Work function, mean nearest-neighbour distance, density of states near the Fermi level and surface energy of films with (100) faces that contain silicon

Given below: work function, mean nearest-neighbour distance, density of states near the Fermi level and surface energy of 10 films with (100) faces that contain silicon. All values were calculated with LDA, using VASP.

| crystal | crystal structure | film | work function (eV) | mean nearest-neighbour distance (Å) | DOS within 0.2 eV of the Fermi level (states/eV per atom) | surface energy (J/m²) |
|---|---|---|---|---|---|---|
| NiSi(100) | Pnma | 10.1 Å | 5.024 | 2.2470 | 0.422 | 2.56 |
| Co3Ni2Si10(100) | C2/m | 10.8 Å | 5.150 | 2.2581 | 0.368 | 2.22 |
| NiPtSi2(100) | Pmn2_1 | 3.5 Å | 5.092 | 2.3392 | 0.733 | 1.74 |
| NiIr2Si6(100) | Immm | 7.8 Å | 5.129 | 2.3407 | 0.380 | 1.66 |
| Ti2Ni2SiGe(100) | Pmn2_1 | 5.5 Å | 4.779 | 2.3521 | 1.240 | 2.78 |
| Ru5Si3(100) | Pbam | 5.2 Å | 4.668 | 2.3967 | 0.983 | 2.88 |
| TiTaSi4(100) | Pmma | 3.6 Å | 4.630 | 2.4417 | 0.726 | 1.93 |
| ZrPtSi2(100) | Pmn2_1 | 8.1 Å | 4.354 | 2.5176 | 0.364 | 1.46 |
| WMoSi4(100) | C2/m | 15.6 Å | 4.627 | 2.5491 | 0.301 | 2.76 |
| SrSi(100) | Cmcm | 4.7 Å | 2.815 | 2.7015 | 1.255 | 0.99 |

In most cases, the crystal with the larger work function has the smaller mean nearest-neighbour distance. This does not hold for NiIr2Si6(100) and NiSi(100). The work function of NiIr2Si6(100), 5.129 eV, exceeds the 5.024 eV of NiSi(100), but the mean nearest-neighbour distance of NiIr2Si6(100) is larger: 2.3407 Å against 2.2470 Å.